We calculated the effective electron mass and minimum direct gap of 8 crystals that contain phosphorus with PBE in the unnamed plane-wave code, and the results are listed below.

\begin{tabular}{lrrr}
\hline
crystal & structure & electron mass (mₑ) & minimum direct gap (eV) \\
\hline
GaInAsP & I2\_12\_12\_1 & 0.02 & 0.30 \\
ZnSnP2 & I-42d & 0.06 & 0.68 \\
GePN3 & Amm2 & 0.44 & 1.07 \\
Al2B3P2N3 & Cm & 0.46 & 1.57 \\
AlGa3P4 & Amm2 & 0.26 & 1.63 \\
Ga2P3H3O9 & P6\_3/m & 0.78 & 5.20 \\
AlPO4 & P3\_121 & 0.52 & 5.70 \\
Al2P3H3O9 & P6\_3/m & 0.93 & 6.33 \\
\hline
\end{tabular}

Of all the crystals in the table, Al2P3H3O9 has the largest minimum direct gap at 6.33 eV, while GaInAsP has the smallest minimum direct gap at 0.30 eV. As a rule of thumb, the effective electron mass tends to be larger where the minimum direct gap is larger. There are exceptions. AlGa3P4 goes against this: its minimum direct gap is larger than that of GePN3 (1.63 eV against 1.07 eV), yet its effective electron mass is smaller (0.26 mₑ against 0.44 mₑ). The mean minimum direct gap is 5.74 eV among the 3 crystals that contain oxygen, compared with 1.05 eV among the rest.